# Calculated gap between filled and empty levels, change in volume per atom and distance to the site's neighbours of titanium-doped crystals that contain germanium

This table holds calculated gap between filled and empty levels, change in volume per atom and distance to the site's neighbours for 6 titanium-doped crystals that contain germanium. The calculations used PBEsol as implemented in VASP 6.6.1.

```
crystal,crystal structure,defect,gap between filled and empty levels (eV),change in volume (%),mean distance to neighbours (Å)
Y2Ge2O7,C2/m,"Ti-doped, cell of 33 atoms",0.044,-3.485,2.0642
GeSn3O8,P2,"Ti-doped, cell of 24 atoms",1.859,-2.061,1.9671
ZrPtGe,half-Heusler,"Ti-doped, cell of 24 atoms",1.238,-1.229,2.5795
ZrGeO4,I4_1/a,"Ti-doped, cell of 24 atoms",3.416,0.608,1.8438
GeO2,P4_2/mnm,"Ti-doped, cell of 24 atoms",1.835,1.423,1.9392
SiGeO4,Cmmm,"Ti-doped, cell of 24 atoms",1.917,1.545,1.9231
```

In most cases, the distance to the site's neighbours is smaller where the gap between filled and empty levels is larger. Compare Ti-doped GeSn3O8 and Ti-doped GeO2: gap between filled and empty levels 1.859 eV against 1.835 eV, distance to the site's neighbours 1.9671 Å against 1.9392 Å. Despite the larger gap between filled and empty levels, Ti-doped GeSn3O8 has the larger distance to the site's neighbours. Ti-doped ZrGeO4 has the largest gap between filled and empty levels in the table (3.416 eV), and Ti-doped Y2Ge2O7 has the smallest gap between filled and empty levels (0.044 eV).